## Computed minimum direct gap and effective electron mass of selected crystals that contain tellurium

We calculated the minimum direct gap and effective electron mass of 12 crystals that contain tellurium with PBE, using CP2K. The results are collected in the table. All structures come from a preceding relaxation carried out with PBEsol.

```
crystal       structure  minimum direct gap (eV)  electron mass (mₑ)
Pb2TeS5            C2/c                    0.868               0.308
Zn8Cd2TeSeS8         Pm                    0.634               0.145
Ge5Te3S2             Cm                    0.474               0.171
Ba2TeO5            C2/c                    2.444               0.533
BaPTe3           P2_1/c                    1.043               0.472
W2TeO9            P-3m1                    2.088               0.598
WTeO6            P4/mbm                    0.460               0.416
K4TeSe             R-3m                    2.104               0.311
Pb2TeO5            C2/c                    2.169               0.478
Cd3Te2Se             Cm                    0.629               0.060
Sr2Li2TeC        Pmn2_1                    0.708               0.216
CdPbTe2              Cm                    1.102               0.780
```

If one sorts the crystals by effective electron mass, the minimum direct gap mostly increases along with it: a larger effective electron mass tends to come with a larger minimum direct gap. Compare WTeO6 with Zn8Cd2TeSeS8. The effective electron mass of WTeO6 is larger (0.416 mₑ against 0.145 mₑ), while its minimum direct gap is smaller (0.460 eV against 0.634 eV), contrary to the tendency. If we separate the 3 crystals that contain selenium from the rest, their mean effective electron mass is 0.172 mₑ, against 0.441 mₑ for the rest.